The following table contains the calculated band gap and effective electron mass for 8 single layers. All values were obtained with TPSS in VASP 6.6.1.

\begin{tabular}{lrr}
\hline
crystal & band gap (eV) & electron mass (mₑ) \\
\hline
BiSbTe3 & 0.82 & 0.10 \\
BiSb3Te4Se2 & 0.73 & 0.10 \\
BiSb3Te4SeS & 0.72 & 0.10 \\
BiSb3Te4S2 & 0.81 & 0.10 \\
BiSbSe3 & 0.73 & 0.12 \\
GePH6F & 4.31 & 0.62 \\
PH6CF & 4.20 & 0.92 \\
SiPH6F & 4.94 & 1.21 \\
\hline
\end{tabular}

A tendency was seen for the band gap to be larger in crystals with a larger effective electron mass. Compared with BiSbTe3, BiSbSe3 had a larger effective electron mass (0.12 mₑ against 0.10 mₑ) but a smaller band gap (0.73 eV against 0.82 eV), contrary to the trend.